**Transverse speed of sound, elastic constant C11 and longitudinal speed of sound in a set of crystals that contain cadmium**

For 12 crystals that contain cadmium, the transverse speed of sound, elastic constant C11 and longitudinal speed of sound were obtained from PET-OMat-S calculations carried out with UPET, and the results are collected in the following table.

```json
[
  {"crystal": "Cd4TeSe2S", "structure": "P3m1", "transverse speed of sound (km/s)": 1.72, "C11 (GPa)": 64.5, "longitudinal speed of sound (km/s)": 3.5},
  {"crystal": "ZnCd3Se4", "structure": "P-43m", "transverse speed of sound (km/s)": 1.84, "C11 (GPa)": 60.5, "longitudinal speed of sound (km/s)": 3.6},
  {"crystal": "Cd4HgTe5", "structure": "I-4", "transverse speed of sound (km/s)": 1.47, "C11 (GPa)": 47.7, "longitudinal speed of sound (km/s)": 2.9},
  {"crystal": "Cd2Hg2SeS3", "structure": "P3m1", "transverse speed of sound (km/s)": 1.63, "C11 (GPa)": 71.2, "longitudinal speed of sound (km/s)": 3.4},
  {"crystal": "Cd7Pb", "structure": "P4/mmm", "transverse speed of sound (km/s)": 0.66, "C11 (GPa)": 46.1, "longitudinal speed of sound (km/s)": 2.2},
  {"crystal": "Zn5Cd2Te6S", "structure": "R3m", "transverse speed of sound (km/s)": 1.81, "C11 (GPa)": 63.8, "longitudinal speed of sound (km/s)": 3.4},
  {"crystal": "Mg4CdO5", "structure": "I-4m2", "transverse speed of sound (km/s)": 3.38, "C11 (GPa)": 182.7, "longitudinal speed of sound (km/s)": 6.7},
  {"crystal": "CdSe", "structure": "zinc blende", "transverse speed of sound (km/s)": 1.71, "C11 (GPa)": 56.8, "longitudinal speed of sound (km/s)": 3.5},
  {"crystal": "CdCuO2", "structure": "P-4m2", "transverse speed of sound (km/s)": 2.08, "C11 (GPa)": 226.8, "longitudinal speed of sound (km/s)": 4.6},
  {"crystal": "CdSn3Te4", "structure": "Pm-3m", "transverse speed of sound (km/s)": 1.81, "C11 (GPa)": 94.6, "longitudinal speed of sound (km/s)": 3.3},
  {"crystal": "CdCu2Pb", "structure": "Heusler", "transverse speed of sound (km/s)": 0.73, "C11 (GPa)": 73.1, "longitudinal speed of sound (km/s)": 2.8},
  {"crystal": "CdNi2Cu2Ge", "structure": "P-6m2", "transverse speed of sound (km/s)": 1.65, "C11 (GPa)": 187.5, "longitudinal speed of sound (km/s)": 4.3}
]
```

A higher longitudinal speed of sound is usually accompanied by a higher transverse speed of sound in this table. An exception is CdNi2Cu2Ge compared with Zn5Cd2Te6S. Its longitudinal speed of sound is higher: 4.3 km/s versus 3.4 km/s. Its transverse speed of sound is lower: 1.65 km/s versus 1.81 km/s. Similarly, whereas CdSe has a higher longitudinal speed of sound than CdSn3Te4 (3.5 km/s and 3.3 km/s respectively), the transverse speed of sound of CdSe is lower than that of CdSn3Te4, with values of 1.71 km/s and 1.81 km/s. The extremes of the transverse speed of sound in this set are Mg4CdO5, at 3.38 km/s, and Cd7Pb, at 0.66 km/s, the former being the highest and the latter the lowest.